## Table of density, lattice parameter b and formation energy, crystals of space group P2/m that contain fluorine

The table lists 6 crystals of space group P2/m that contain fluorine with their density, lattice parameter b and formation energy, calculated with r2SCAN in VASP.

\begin{tabular}{lrrr}
\hline
crystal & density (g/cm³) & b (Å) & formation energy (eV/atom) \\
\hline
BaSnF6 & 4.8 & 3.7328 & -3.00 \\
VCuI2F & 5.3 & 3.8988 & -1.07 \\
BaTiF6 & 4.1 & 3.5944 & -3.48 \\
VCuBr2F & 4.8 & 3.6463 & -1.29 \\
BaSiF6 & 4.2 & 3.4542 & -2.92 \\
NbCuBr2F & 5.4 & 3.3025 & -0.87 \\
\hline
\end{tabular}

No clear relation between the lattice parameter b and the formation energy is seen in this table.